Below are 10 crystals of four elements. Their density of states near the Fermi level, maximum atomic spin moment and degree of spin polarisation near the Fermi level come from BLYP calculations carried out in SIESTA 5.4.2. All structures were taken after a relaxation with PBEsol. The mean atomic mass was obtained from the chemical formula rather than from the calculations.

| crystal | structure | DOS within 0.2 eV of the Fermi level (states/eV per atom) | mean atomic mass (u) | max. spin moment of an atom (μB) | degree of spin polarisation (%) |
|---|---|---|---|---|---|
| Cd2Co3Ni3N2 | Pmmm | 0.83 | 61 | 0.96 | 38.16 |
| Cd2Co3Ni3N2 | P-4m2 | 0.85 | 61 | 1.08 | 53.02 |
| Cd2Co3Ni3N2 | P4mm | 0.64 | 61 | 1.07 | 27.44 |
| MnFeNi5Pt | P4/mmm | 0.74 | 75 | 3.19 | 37.59 |
| Al3CoPtRu | P4mm | 0.32 | 73 | 0.32 | 4.59 |
| SrRu2PbO6 | Fm-3m | 0.47 | 59 | 1.12 | 8.93 |
| FeCo2NiB2 | Fmm2 | 1.00 | 42 | 2.02 | 48.47 |
| Co2Pd2SiGe | P-6m2 | 0.76 | 72 | 0.78 | 26.39 |
| FeCo2NiB2 | Cm | 1.02 | 42 | 2.01 | 46.02 |
| MnCo2NiB2 | Cm | 1.00 | 42 | 1.97 | 23.38 |

The degree of spin polarisation near the Fermi level ranges from 4.59 % for Al3CoPtRu to 53.02 % for Cd2Co3Ni3N2 (P-4m2). Comparing any two crystals, the one with the higher density of states near the Fermi level usually has the higher degree of spin polarisation near the Fermi level too. MnCo2NiB2 and MnFeNi5Pt go against this tendency: MnCo2NiB2 has the higher density of states near the Fermi level (1.00 states/eV per atom against 0.74 states/eV per atom), yet its degree of spin polarisation near the Fermi level, 23.38 %, is lower than that of MnFeNi5Pt, 37.59 %. Of the crystals listed, 7 contain nickel. Their mean degree of spin polarisation near the Fermi level is 39.15 %, compared with 13.30 % for the others.